### Crystals that contain bismuth, calculated density, mean nearest-neighbour distance and formation energy

The density, mean nearest-neighbour distance and formation energy of 7 crystals that contain bismuth were calculated with PBEsol in GPAW and are listed below. Unlike the other columns, the mean atomic mass is not a result of the calculations but of the formula.

```
crystal       structure  mean atomic mass (u)  density (g/cm³)  mean nearest-neighbour distance (Å)  formation energy (eV/atom)
KTi2BiO6         P4/mmm                  44.0            6.198                                2.097                     −2.4456
SrBi2S6           P-31m                  77.5            4.718                                2.660                     −0.3179
NbBiTe4            Imma                 135.4            6.967                                2.835                     −0.2008
InNiBi     half-Heusler                 127.5           10.006                                2.742                     −0.0641
BiSb          rock salt                 165.4            8.834                                3.144                      0.0270
BiSb6              C2/m                 134.2            7.635                                3.060                      0.0340
Mg3Cu3Bi4         P-43m                 109.9            6.988                                2.741                      0.1318
```

In most cases, the crystal with the larger mean nearest-neighbour distance also has the higher density. Counterexample: BiSb6 and InNiBi. Mean nearest-neighbour distance: 3.060 Å and 2.742 Å. Density: 7.635 g/cm³ and 10.006 g/cm³. So BiSb6 has the larger mean nearest-neighbour distance and yet the lower density. Density: maximum 10.006 g/cm³ (InNiBi), minimum 4.718 g/cm³ (SrBi2S6).